Computed formation energy, band gap on the k-point mesh and volume per atom for crystals of four elements

Below are 6 crystals of four elements. Their formation energy, band gap on the k-point mesh and volume per atom were calculated with PBE+U. The program was VASP. A gap below 0.1 eV counts as zero. The mean atomic mass is not a result of the calculations. It follows from the formula.

\begin{tabular}{lrrrrr}
\hline
crystal & structure & mean atomic mass (u) & formation energy (eV/atom) & gap on the k-point mesh (eV) & volume per atom (Å³) \\
\hline
Ti4Ni2O9F2 & C2/m & 28.87 & -2.936 & 2.46 & 13.6 \\
Na2HfCr3O8 & R-3m & 36.32 & -2.531 & 0.00 & 12.1 \\
Na4Cr6TlO12 & P-1 & 34.80 & -2.127 & 0.00 & 11.7 \\
ZnCrNiO4 & Imma & 34.30 & -1.765 & 0.00 & 10.6 \\
KNa7Mn2O6 & C2/m & 25.37 & -1.581 & 0.42 & 17.0 \\
Rb3FePdO4 & Cmcm & 53.63 & -1.393 & 0.69 & 20.4 \\
\hline
\end{tabular}

Group the crystals by whether they contain chromium. There are 3 that do, with a mean band gap on the k-point mesh of 0.00 eV. The others have a mean band gap on the k-point mesh of 1.19 eV. The volume per atom and the band gap on the k-point mesh tend to rise together. There may be exceptions. The tendency does not hold for KNa7Mn2O6 and Ti4Ni2O9F2. The volume per atom of KNa7Mn2O6 is 17.0 Å³, that of Ti4Ni2O9F2 is 13.6 Å³. The band gap on the k-point mesh of KNa7Mn2O6 is 0.42 eV, that of Ti4Ni2O9F2 is 2.46 eV, so it is smaller for KNa7Mn2O6.